For this exercise, 7 point defects in crystals that contain selenium were calculated with r2SCAN+D3(BJ) in VASP, and the table gives their density of states near the Fermi level and substitution energy.

```
crystal,crystal structure,defect,DOS within 0.4 eV of the Fermi level (states/eV per atom),substitution energy (eV)
NbSe2,P-6m2,"Cl-doped, cell of 36 atoms",0.705,-0.99
TaSe2,P6_3/mmc,"Cl-doped, cell of 36 atoms",0.554,-0.65
TiPtTe2Se2,P-3m1,"Rh-doped, cell of 24 atoms",0.515,-0.13
ZrTiSe4,P2/m,"Cl-doped, cell of 24 atoms",0.365,-0.91
Bi3Se4,R-3m,"Sn-doped, cell of 28 atoms",0.317,-0.58
GeSnSe4,P2/m,"As-doped, cell of 24 atoms",0.232,1.56
Sb8Se3,R-3m,"S-doped, cell of 33 atoms",0.150,0.04
```

- On the whole, the density of states near the Fermi level decreases as the substitution energy increases.
- A case that runs against it is Cl-doped TaSe2, whose substitution energy of −0.65 eV exceeds the −0.91 eV of Cl-doped ZrTiSe4, while its density of states near the Fermi level of 0.554 states/eV per atom is higher than the value for Cl-doped ZrTiSe4, 0.365 states/eV per atom.
- In this set, no crystal has a substitution energy above that of As-doped GeSnSe4 (1.56 eV), and none has one below that of Cl-doped NbSe2 (−0.99 eV).

These are neutral defects. Their energies are for exchange of atoms with the pure elements.